## Point defects in crystals that contain silicon: defect formation energy, outward shift of the neighbours and maximum shift of a host atom

15 point defects in crystals that contain silicon with their defect formation energy, outward shift of the neighbours and maximum shift of a host atom, calculated with r2SCAN+rVV10 in the unnamed plane-wave code.

| crystal | crystal structure | defect | defect formation energy (eV) | mean outward shift of neighbours (Å) | max. shift of a host atom (Å) |
|---|---|---|---|---|---|
| Si3GeO8 | P1 | O vacancy (site 2 of 8), cell of 23 atoms | 4.417 | −0.18 | 0.450 |
| ThCoSi3 | I4mm | Th-on-Co antisite, cell of 25 atoms | 7.452 | 0.34 | 0.986 |
| SiSnS4 | P-4m2 | S vacancy (next to 2 Sn), cell of 23 atoms | 1.145 | −0.23 | 0.237 |
| NiRuSiGe | P2_1 | Si-on-Ru antisite, cell of 32 atoms | 3.627 | 0.00 | 0.311 |
| YIr2Si2 | I4/mmm | Si-on-Ir antisite, cell of 25 atoms | 2.736 | 0.05 | 0.055 |
| SiGe2Sn | P-4m2 | Sn-on-Ge antisite, cell of 32 atoms | 0.295 | 0.13 | 0.136 |
| SiGe | zinc blende | Ge vacancy, cell of 31 atoms | 4.148 | −0.18 | 0.180 |
| GeSiC2 | P-6m2 | Ge vacancy, cell of 35 atoms | 7.535 | −0.12 | 0.119 |
| SiC4 | R-3m | C-on-Si antisite, cell of 70 atoms | 1.803 | −0.19 | 0.193 |
| CaAl8Au4Si | P4mm | Au vacancy (site 1 of 4), cell of 27 atoms | 2.958 | −0.14 | 0.143 |
| Si9Sn | R3m | Sn-on-Si antisite (site 9 of 9), cell of 30 atoms | −0.297 | 0.17 | 0.170 |
| Th2SiGe | Pmc2_1 | Th vacancy (next to 4 Ge and 3 Si), cell of 31 atoms | 3.653 | 0.02 | 0.215 |
| Si3Ge2 | Imm2 | Si vacancy (site 3 of 6), cell of 29 atoms | 3.548 | −0.15 | 0.203 |
| Ti3Co3SiGe2 | P-6 | Co-on-Ge antisite (next to 3 Co and 6 Ti), cell of 27 atoms | 2.162 | −0.08 | 0.155 |
| Ti2CoNi2Si4 | P3m1 | Ni-on-Co antisite, cell of 36 atoms | −0.332 | 0.03 | 0.035 |

Outward shift of the neighbours is largest for the Th-on-Co antisite in ThCoSi3 (0.34 Å) and smallest for the S vacancy in SiSnS4 (−0.23 Å). Here, knowing outward shift of the neighbours says little about maximum shift of a host atom.

The defects are neutral, and their energies refer to atoms exchanged with the pure elements.